Each row of the table belongs to one of 10 point defects in crystals that contain germanium and shows its change in volume per atom and distance to the site's neighbours, as Quantum ESPRESSO calculates them with PBEsol.

```
crystal	crystal structure	defect	change in volume (%)	mean distance to neighbours (Å)
Pd6SiGe2	P-6	Al-doped, cell of 27 atoms	-0.138	2.5242
Hf4Co7Ge6	Im-3m	Al-doped, cell of 34 atoms	2.154	2.5660
ZnGeN2	R3m	O-doped, −0.8% biaxial strain in the (0001) plane, cell of 28 atoms	0.283	1.9962
SiGe3	P-6m2	25% Sb	5.329	2.6813
Li2TiGeO5	P4/nmm	Bi-doped, cell of 36 atoms	4.116	2.1287
SiGe	Imm2	20% S	-2.586	2.2694
BaGe5	Imma	10% As	0.967	2.6480
Si3Ge2C	P3m1	P-doped, cell of 24 atoms	-1.718	2.2866
Ge3N4	Fd-3m	6.25% Cl	5.853	2.4880
GeO2	rutile	12.5% In	5.069	2.0768
```

In this table, the distance to the site's neighbours and the change in volume per atom show no clear relation. Splitting the table, we find a mean change in volume per atom of 0.222 % for the 4 crystals that contain silicon and of 3.074 % for all others. Of all entries, Ge3N4 with 6.25% Cl has the largest change in volume per atom, at 5.853 %, and SiGe with 20% S the smallest change in volume per atom, at -2.586 %.